For 7 crystals of the CsCl type, the table gives electron–phonon coupling constant and maximum zone-centre phonon frequency without LO shift. The values come from r2SCAN calculations that I run in the unnamed code.

| crystal | electron–phonon coupling λ | max. phonon at Γ, no LO shift (cm⁻¹) |
|---|---|---|
| YCu | 0.412 | 144.8 |
| YZn | 0.568 | 147.8 |
| HfRu | 0.103 | 169.6 |
| ZrRu | 0.158 | 187.3 |
| TiRu | 0.130 | 227.7 |
| NbMo | 0.288 | 254.6 |
| LiZr | 0.639 | 400.4 |

Sorting by electron–phonon coupling constant does not bring the maximum zone-centre phonon frequency without LO shift into any clear order in this set.